Minimum direct gap and effective hole mass of crystals that contain aluminium, calculated values

Below are 9 crystals that contain aluminium with their minimum direct gap and effective hole mass. The values were calculated with PBE, using VASP. The geometries come from a prior relaxation with PBEsol.

```
crystal               minimum direct gap (eV)  hole mass (mₑ)
AlIn2SbP2 (Imm2)                         0.36             0.1
AlInTeC (R3m)                            0.55             0.2
AlGaIn2Se6 (Cm)                          0.67             0.7
Sc2AlGaN4 (P4/mmm)                       0.77             0.3
Ba4AlGa3Si4H4 (P3m1)                     1.02             0.5
YAlInN3 (I4mm)                           1.09             0.3
YSc2Al2N5 (R-3m)                         1.41             0.4
BaZrAl2O6 (R32)                          3.16             1.1
Al2GaBN4 (Pm)                            3.70             0.7
```

The effective hole mass is largest for BaZrAl2O6 (1.1 mₑ) and smallest for AlIn2SbP2 (0.1 mₑ). There is a tendency for the minimum direct gap to be larger in crystals whose effective hole mass is larger. Not every pair follows the tendency. AlGaIn2Se6 has a larger effective hole mass than YAlInN3 (0.7 mₑ against 0.3 mₑ), yet its minimum direct gap of 0.67 eV is smaller than the 1.09 eV of YAlInN3. Averaged over the 4 crystals that contain indium, the effective hole mass is 0.3 mₑ, against 0.6 mₑ for the rest.